For 10 crystals of three elements I computed the volume per atom, effective hole mass, refractive index and static permittivity with r2SCAN in the unnamed plane-wave code. The table gives the results.

```
crystal             volume per atom (Å³)  hole mass (mₑ)  long-wavelength refractive index  static relative permittivity
SiC3N4 (Pm)                          7.4             0.7                              2.31                             8
CsMgBr3 (P6_3/mmc)                  33.3             1.4                              1.71                             8
Si3Ge3N8 (Pm)                       11.3             1.3                              2.09                             8
AlAgTe2 (I-42d)                     30.7             0.3                              2.75                            10
Al3As2P (P3m1)                      22.1             0.3                              2.81                            10
SiGeO4 (Cmmm)                        8.5             1.3                              1.90                            12
Lu2SO2 (Ima2)                       16.3             1.7                              2.21                            15
PbSb2O6 (P-31m)                     14.7             0.7                              2.02                            16
BiIO (Pnma)                         26.6             0.8                              2.58                            27
ZrHfO4 (P4/mmm)                     10.9             0.7                              2.26                            37
```

In general, where the effective hole mass is larger, the refractive index tends to be lower. Lu2SO2 and SiGeO4 go against this. Lu2SO2 has the larger effective hole mass of the two (1.7 mₑ against 1.3 mₑ), but its refractive index of 2.21 is higher than the 1.90 of SiGeO4.